The following table presents calculated values of the shear modulus, Poisson's ratio and elastic constant C11 for 13 crystals that contain germanium. The calculations were performed in UPET with PET-OMat-S+D3(BJ).

```
crystal,structure,shear modulus (GPa),Poisson's ratio,C11 (GPa)
SrAlGeH,P3m1,44.13,0.1729,143
SiGe5N8,R-3m,186.48,0.1791,515
Si3Ge3N8,R-3m,207.64,0.1901,586
Ca6GeO8,Fm-3m,72.01,0.2293,213
SiGeSn2,R3m,32.07,0.2403,100
Sr6GeO8,Fm-3m,56.11,0.2458,176
GeSeS,P6_3mc,20.94,0.2698,113
Ba6GeO8,Fm-3m,40.28,0.2747,136
GeSnSeS3,P3m1,21.46,0.2762,120
Ge3N4,I-43d,96.62,0.2792,260
Ga2CdGeAs4,I-42m,29.97,0.2883,89
Ru4SiGe3,R3,83.97,0.3084,322
HfPtGe,half-Heusler,59.72,0.3428,227
```

Among these crystals, the elastic constant C11 is highest for Si3Ge3N8 (586 GPa) and lowest for Ga2CdGeAs4 (89 GPa). In most cases, a higher shear modulus is accompanied by a higher elastic constant C11.

The tendency does not hold for SiGeSn2 and GeSnSeS3. The shear modulus is 32.07 GPa for SiGeSn2 and 21.46 GPa for GeSnSeS3, but the elastic constant C11 of SiGeSn2, 100 GPa, is lower than the 120 GPa of GeSnSeS3. Averaged over the 3 crystals that contain nitrogen, the elastic constant C11 is 454 GPa. For the others, the mean is 164 GPa. The elastic constant C11 decreases monotonically along Ca6GeO8 213 GPa, Sr6GeO8 176 GPa, Ba6GeO8 136 GPa, a series in which one element descends a group of the periodic table.